Calculated ionisation energy, band gap and electron affinity of films with (100) faces

All entries are calculated values: the ionisation energy, band gap and electron affinity of 6 films with (100) faces, computed with PBEsol using SIESTA. Prior to these calculations, all structures were relaxed with HSE06.

| crystal | crystal structure | film | ionisation energy (eV) | band gap (eV) | electron affinity (eV) |
|---|---|---|---|---|---|
| Sr2MgSb2(100) | Cmc2_1 | 4.7 Å | 3.390 | 0.752 | 2.638 |
| BaY2NiO5(100) | Immm | 5.6 Å | 3.014 | 0.198 | 2.816 |
| MgSn2Pb2Se5(100) | Imm2 | 8.3 Å | 4.401 | 1.060 | 3.341 |
| Zn3Hg2Se5(100) | Imm2 | 6.2 Å | 5.643 | 1.586 | 4.057 |
| GaAg2BS4(100) | I-4 | 13.7 Å | 5.540 | 1.230 | 4.311 |
| CdAg2SiTe4(100) | I-42m | 15.7 Å | 5.296 | 0.793 | 4.503 |

Ionisation energy and electron affinity are positively correlated in this set: crystals whose ionisation energy is higher mostly have a larger electron affinity. Compared with CdAg2SiTe4(100), Zn3Hg2Se5(100) combines a higher ionisation energy (5.643 eV versus 5.296 eV) with a smaller electron affinity (4.057 eV versus 4.503 eV), contrary to the tendency stated above. The largest electron affinity in the table belongs to CdAg2SiTe4(100) (4.503 eV), the smallest electron affinity to Sr2MgSb2(100) (2.638 eV).